## Table of mean nearest-neighbour distance and energy above the bulk for single layers

For 9 single layers, PBEsol+D3 calculations in SIESTA 5.4.2 yield the mean nearest-neighbour distance and energy above the bulk shown in the table.

```
crystal     mean nearest-neighbour distance (Å)  energy above the bulk (J/m²)
MgPb3I8                                  3.0960                           0.2
Bi2Te3                                   3.0890                           0.5
Sn4Te3SeS4                               2.7088                           0.5
CdCl2                                    2.6322                           0.2
AgBiPCl                                  2.6304                           1.1
In4Se3S                                  2.6074                           0.4
ZnSnSe2                                  2.5649                           0.5
Cd2PCl                                   2.5233                           0.4
SiPbCS                                   2.0411                           0.3
```

These results do not tie the mean nearest-neighbour distance to the energy above the bulk in any consistent way. MgPb3I8 has the largest mean nearest-neighbour distance in the table, at 3.0960 Å, and SiPbCS the smallest, at 2.0411 Å.